### Density, lattice parameter a and density of states near the Fermi level of crystals of space group I-4m2 that contain arsenic, calculated

We calculated density, lattice parameter a and density of states near the Fermi level for 6 crystals of space group I-4m2 that contain arsenic. The runs used r2SCAN in the unnamed code. Results are in the table.

<table>
<tr><th>crystal</th><th>density (g/cm³)</th><th>a (Å)</th><th>DOS within 0.2 eV of the Fermi level (states/eV per atom)</th></tr>
<tr><td>SrTaNiAs2</td><td>7.655</td><td>3.95</td><td>0.74</td></tr>
<tr><td>SrNiWAs2</td><td>7.905</td><td>3.97</td><td>0.72</td></tr>
<tr><td>BaCuRuAs2</td><td>7.027</td><td>4.09</td><td>0.67</td></tr>
<tr><td>SrVNiAs2</td><td>5.833</td><td>3.97</td><td>0.42</td></tr>
<tr><td>AlSb4As3P2</td><td>4.724</td><td>3.95</td><td>0.37</td></tr>
<tr><td>SrTiNiAs2</td><td>5.626</td><td>3.97</td><td>0.18</td></tr>
</table>

Crystals with a higher density mostly have a higher density of states near the Fermi level as well. The trend fails for SrNiWAs2 and SrTaNiAs2. Of the two, SrNiWAs2 has the higher density, at 7.905 g/cm³ against 7.655 g/cm³. Yet its density of states near the Fermi level of 0.72 states/eV per atom is lower than the 0.74 states/eV per atom of SrTaNiAs2. The density of states near the Fermi level ranges from 0.18 states/eV per atom for SrTiNiAs2 to 0.74 states/eV per atom for SrTaNiAs2.

Whether each of these crystals can actually be made is not shown by these calculations. Some are known only on paper.